## Crystals of space group P4_2/mnm: static permittivity, lattice parameter c and refractive index from calculation

Using VASP at the PBE level, the static permittivity, lattice parameter c and refractive index were worked out for 8 crystals of space group P4_2/mnm, as the table shows. The average atomic mass came from the formula alone, not from the calculations.

| crystal | static relative permittivity | c (Å) | long-wavelength refractive index | mean atomic mass (u) |
|---|---|---|---|---|
| MgF2 | 5.4 | 3.08 | 1.40 | 21 |
| ZnF2 | 8.1 | 3.18 | 1.59 | 34 |
| CdF2 | 7.4 | 3.57 | 1.60 | 50 |
| SiO2 | 11.5 | 2.69 | 1.86 | 20 |
| HfO2 | 28.3 | 3.22 | 2.16 | 70 |
| ZrO2 | 41.1 | 3.27 | 2.26 | 41 |
| Li3AgO3 | 12.9 | 3.59 | 2.29 | 25 |
| BeSe | 7.6 | 3.68 | 2.40 | 44 |

No crystal in the table exceeded the refractive index of BeSe, which came to 2.40, and none fell below the 1.40 of MgF2. Crystals with a larger lattice parameter c mostly had a higher refractive index as well. A counterexample came from ZnF2 and SiO2: with 3.18 Å the lattice parameter c of ZnF2 was larger than the 2.69 Å of SiO2, but its refractive index of 1.59 was lower than 1.86.